### Crystals of space group P3m1 compared by mean nearest-neighbour distance and band gap

The rows hold 8 crystals of space group P3m1. Their mean nearest-neighbour distance and band gap are calculated values, obtained with PBE in Quantum ESPRESSO. The mean atomic masses need no calculation. The formulas fix them.

| crystal | mean nearest-neighbour distance (Å) | mean atomic mass (u) | band gap (eV) |
|---|---|---|---|
| YAlO3 | 1.959 | 32.78 | 2.640 |
| Cs3SbAsI9 | 3.186 | 124.11 | 1.556 |
| ScGa2B3N6 | 1.704 | 25.07 | 1.395 |
| CuAuI2 | 2.666 | 128.58 | 0.285 |
| Si5Sn7 | 2.609 | 80.95 | 0.000 |
| HfTa2NbCo6Ge2 | 2.513 | 94.35 | 0.000 |
| VMoAs2 | 2.520 | 74.18 | 0.000 |
| ScGa2B3As6 | 2.246 | 55.53 | 0.000 |

The band gap does not follow the mean atomic mass in any clear way. PBE usually gives band gaps below the measured values.